The data set contains 9 point defects in crystals that contain hafnium. For each, the change in volume per atom and distance to the site's neighbours were calculated with PET-OMAD-S, using UPET.

```
crystal	crystal structure	defect	change in volume (%)	mean distance to neighbours (Å)
HfSi2	Cmcm	12.5% Ga	1.16	2.70
Hf2TiIrSi4	Pm	12.5% Zr	0.37	2.65
Hf4C3N	Pm-3m	6.25% Y	1.45	2.37
HfC	I4/mmm	12.5% N, +1% biaxial strain in the (001) plane	-0.41	2.32
HfTa4C5	R-3m	N-doped, cell of 40 atoms	-0.21	2.28
ZrHfN2	P4/mmm	V-doped, cell of 32 atoms	-1.14	2.25
Hf5N4	R-3m	Ta-doped, cell of 36 atoms	-0.49	2.24
HfWN	P31m	16.7% C	0.57	2.17
HfSi2N4	Imma	25% Sb	12.30	2.11
```

Within the table, the change in volume per atom is largest for HfSi2N4 with 25% Sb, at 12.30 %, and smallest for V-doped ZrHfN2, at -1.14 %. The values of the change in volume per atom and of the distance to the site's neighbours appear unrelated across these crystals. For the 3 crystals that contain silicon, the change in volume per atom averages 4.61 %. The other crystals average -0.04 %.